**Table of net spin moments per atom for crystals that contain manganese**

This table gives calculated net spin moments per atom for 10 crystals that contain manganese. The calculations used PBE and were run in FLEUR. The calculations start from structures previously relaxed with PBEsol. No calculation is involved in the mean atomic mass, which is obtained from the formula of each crystal.

```
crystal           net moment per atom (μB)  mean atomic mass (u)
Mn3Ir3Sn2 (P4mm)                     1.048                 122.4
MnHgTeSe (P3m1)                      1.248                 115.5
MnInNiAu (F-43m)                     1.004                 106.4
MgMnTe2 (P-3m1)                      1.229                  83.6
MnNi6Pt (Fm-3m)                      0.912                  75.3
Mn2Ni5Pt (Pmmm)                      1.147                  74.8
MnFeNi9Pt (Amm2)                     0.961                  69.5
Mn3Ga (Pm-3n)                        0.264                  58.6
MnCoNi2B2 (Fmm2)                     0.421                  42.1
MnFe2NiB4 (Pm)                       0.406                  33.6
```

Values of the net spin moment per atom extend from 1.248 μB in the case of MnHgTeSe to 0.264 μB in the case of Mn3Ga. Across the table, the net spin moment per atom is usually larger where the mean atomic mass is higher. Compared with MgMnTe2, Mn3Ir3Sn2 has a higher mean atomic mass (122.4 u versus 83.6 u) but a smaller net spin moment per atom (1.048 μB versus 1.229 μB), contrary to the general pattern.